This table holds calculated distance to the site's neighbours and change in volume per atom for 9 tin-doped crystals. The method is PET-OMat-S, the program UPET.

<table>
<tr><th>crystal</th><th>crystal structure</th><th>defect</th><th>mean distance to neighbours (Å)</th><th>change in volume (%)</th></tr>
<tr><td>YScInN3</td><td>P3m1</td><td>Sn-doped, cell of 24 atoms</td><td>2.331</td><td>1.33</td></tr>
<tr><td>YAlO3</td><td>Pnma</td><td>Sn-doped, cell of 40 atoms</td><td>2.056</td><td>3.14</td></tr>
<tr><td>Ga4SbAs2P</td><td>I-4</td><td>Sn-doped, cell of 32 atoms</td><td>2.603</td><td>0.11</td></tr>
<tr><td>SiC</td><td>zinc blende</td><td>Sn-doped, cell of 54 atoms</td><td>2.096</td><td>1.88</td></tr>
<tr><td>Ti3AlCo4</td><td>Im-3m</td><td>Sn-doped, cell of 32 atoms</td><td>2.626</td><td>1.67</td></tr>
<tr><td>MoPb2</td><td>P6_422</td><td>Sn-doped, cell of 27 atoms</td><td>3.267</td><td>-0.53</td></tr>
<tr><td>Ga2InAs3</td><td>I-4m2</td><td>Sn-doped, cell of 30 atoms</td><td>2.658</td><td>0.64</td></tr>
<tr><td>AlIn2SbP2</td><td>Imm2</td><td>Sn-doped, cell of 30 atoms</td><td>2.743</td><td>-0.08</td></tr>
<tr><td>Co</td><td>fcc</td><td>Sn-doped, cell of 27 atoms</td><td>2.604</td><td>3.10</td></tr>
</table>

As a rule, where the distance to the site's neighbours is larger, the change in volume per atom is smaller. Against this tendency, Sn-doped Ti3AlCo4 has a larger distance to the site's neighbours than Sn-doped Ga4SbAs2P (2.626 Å against 2.603 Å) and yet a larger change in volume per atom (1.67 % against 0.11 %). Similar distance to the site's neighbours does not mean similar change in volume per atom: Sn-doped Ga4SbAs2P and Sn-doped Co have 2.603 Å and 2.604 Å, but 0.11 % and 3.10 %.